# A survey of point defects in crystals that contain molybdenum: computed density of states near the Fermi level and distance to the site's neighbours

For 9 point defects in crystals that contain molybdenum, the density of states near the Fermi level and distance to the site's neighbours listed in the table are results of calculations carried out with VASP at the LDA level.

| crystal | crystal structure | defect | DOS within 0.4 eV of the Fermi level (states/eV per atom) | mean distance to neighbours (Å) |
|---|---|---|---|---|
| TiMoSi2 | Pmm2 | Zn-doped, cell of 32 atoms | 0.5 | 2.74 |
| TaMoS4 | P-6m2 | 25% Sb | 0.2 | 2.59 |
| TiMo3N4 | P-3m1 | 6.25% S | 0.4 | 2.27 |
| HfMoCO | P3m1 | 25% Nb | 0.4 | 2.27 |
| NbMoN2 | Pmm2 | 25% C | 0.2 | 2.18 |
| Cr2Mo2CN3 | P3m1 | 25% W | 0.5 | 2.13 |
| Nb2AlMo2C3 | P6_3/mmc | 25% W | 0.5 | 2.07 |
| Mo3Si5C8 | P3m1 | 4.17% N | 0.4 | 1.92 |
| WMoB4 | R3m | 25% C | 0.4 | 1.66 |

Across the table, the distance to the site's neighbours and the density of states near the Fermi level appear largely unrelated. The largest distance to the site's neighbours in the set belongs to Zn-doped TiMoSi2 (2.74 Å), and the smallest to WMoB4 with 25% C (1.66 Å).